# Computed substitution energy and distance to the site's neighbours for a set of vanadium-doped crystals that contain oxygen

For 8 vanadium-doped crystals that contain oxygen, the substitution energy and distance to the site's neighbours were calculated with PET-MAD-S 1.6, using UPET 0.3.1. The table collects the results.

```
crystal    crystal structure                     defect  substitution energy (eV)  mean distance to neighbours (Å)
OsO2                P4_2/mnm  V-doped, cell of 24 atoms                    -4.052                           1.9356
HfWO4                   Cmmm  V-doped, cell of 24 atoms                    -2.623                           2.0269
CaMo2PbO8                I-4  V-doped, cell of 24 atoms                     0.543                           1.7303
WGeO5                   Pmma  V-doped, cell of 28 atoms                     0.629                           2.0780
WMoO6                   Cmcm  V-doped, cell of 32 atoms                     1.571                           1.8232
WO3                  P-42_1m  V-doped, cell of 32 atoms                     1.614                           1.9159
TaNbO5                  P2/m  V-doped, cell of 28 atoms                     2.720                           1.9817
HfNbO4                 P-4m2  V-doped, cell of 24 atoms                     3.871                           1.8738
```

Of all entries, V-doped WGeO5 shows the largest distance to the site's neighbours and V-doped CaMo2PbO8 the smallest distance to the site's neighbours. No clear connection between the distance to the site's neighbours and the substitution energy appears among these crystals. The defects are neutral, and their energies refer to atoms exchanged with the pure elements.